## Crystals that contain molybdenum: volume per atom and density of states near the Fermi level

What follows are the calculated volume per atom and density of states near the Fermi level of 10 crystals that contain molybdenum. The method was vdW-DF3-opt2, and the program was Quantum ESPRESSO 7.5.

```
crystal,volume per atom (Å³),DOS within 0.2 eV of the Fermi level (states/eV per atom)
Ti3Mo2 (R-3m),15.899,1.29
Ta3MoSi2 (Fmm2),15.621,0.80
Ti3MoSi2 (Fmm2),14.978,0.77
PtMo (Pmma),15.148,0.75
HfMoSi (Fmmm),16.062,0.74
Ta3Mo2 (R-3m),16.764,0.72
ZrTa2MoSi2 (Fmm2),16.295,0.65
Zr3MoSi2 (Fmm2),17.676,0.64
MoB2 (I4_1/amd),8.723,0.44
TiTaMoC3 (P3m1),10.469,0.40
```

In this table, the volume per atom and the density of states near the Fermi level show no clear relation.